We report the formation energy, density of states near the Fermi level and mean nearest-neighbour distance of 18 crystals of four elements. All values were computed with PBEsol in VASP.

```
crystal             formation energy (eV/atom)  DOS within 0.2 eV of the Fermi level (states/eV per atom)  mean nearest-neighbour distance (Å)
Si3Ge3SnC (P3m1)                        0.2217                                                      0.064                               2.2395
Al2InAgTe4 (I-4)                       -0.1966                                                      0.088                               2.7214
InBSbAs (Pm)                            0.3298                                                      0.135                               2.3196
ZrHf2CN2 (I4/mmm)                      -1.6842                                                      0.235                               2.2603
LiNi2Ag3H4 (Amm2)                       0.0531                                                      0.255                               1.7833
Na2HfVO4 (P4/mmm)                      -2.1724                                                      0.295                               2.1128
KLaTi2Se6 (P4/mmm)                     -1.2348                                                      0.331                               2.6593
Ta3NbWC5 (Imm2)                        -0.4940                                                      0.374                               2.2044
Y2FeCo3B4 (C222)                       -0.5991                                                      0.422                               2.1519
La2GaPd2As (Imm2)                      -1.0168                                                      0.483                               2.7102
SrCaNi4As4 (C2/m)                      -0.7062                                                      0.508                               2.4965
TiTaW5Mo (R3m)                         -0.0738                                                      0.549                               2.7083
HfTi2VSi4 (Pmm2)                       -0.5122                                                      0.553                               2.5568
TiCoNi2Si4 (Pm)                        -0.4724                                                      0.567                               2.3365
NaScNi4Si2 (P-6m2)                     -0.4556                                                      0.576                               2.4210
LaGaInNi (Cmmm)                        -0.5303                                                      0.749                               2.6372
TiCoNiSi2 (I-4m2)                      -0.6889                                                      0.766                               2.3308
Cr4GaSiC2 (P-6m2)                      -0.2291                                                      0.871                               2.0973
```

Among these crystals, the mean nearest-neighbour distance is largest for Al2InAgTe4 (2.7214 Å). It is smallest for LiNi2Ag3H4 (1.7833 Å). No systematic dependence of the density of states near the Fermi level on the mean nearest-neighbour distance appears in these data. Calculations of this kind do not establish that each crystal can be made. Some of these crystals exist only on paper.